Crystals that contain sulfur: volume per atom and density

The table below lists the volume per atom and density of 10 crystals that contain sulfur, calculated with PET-OMat-S+D3(BJ) in UPET. Unlike the other columns, the mean atomic mass comes from the chemical formula, not from the calculations.

| crystal | structure | volume per atom (Å³) | density (g/cm³) | mean atomic mass (u) |
|---|---|---|---|---|
| HfSiS | P4/nmm | 16.2 | 8.17 | 80 |
| Bi2Sb2TeSe4S | Pm | 27.9 | 6.76 | 114 |
| W2Mo2SeS7 | P3m1 | 17.8 | 6.70 | 72 |
| BiSb3Te4S2 | R3m | 29.6 | 6.43 | 115 |
| In3Se2S | Cm | 28.3 | 5.23 | 89 |
| GaIn3Se3S | Pm | 27.3 | 5.20 | 85 |
| ZrHfS4 | P2_1/m | 21.7 | 5.08 | 66 |
| Zn2In2S5 | P-3m1 | 19.4 | 4.95 | 58 |
| ScTaS6 | Pm | 18.8 | 4.62 | 52 |
| ZrVSnS6 | P3m1 | 20.4 | 4.10 | 50 |

Where the mean atomic mass is higher, the density is usually higher too. An exception is BiSb3Te4S2: its mean atomic mass is higher than that of HfSiS (115 u against 80 u), yet its density is lower (6.43 g/cm³ against 8.17 g/cm³). Density is mean atomic mass over volume per atom. For BiSb3Te4S2 the volume per atom is 29.6 Å³ and for HfSiS it is 16.2 Å³, so BiSb3Te4S2 ends up less dense even though its atoms are heavier. HfSiS has the highest density, 8.17 g/cm³, and ZrVSnS6 the lowest, 4.10 g/cm³.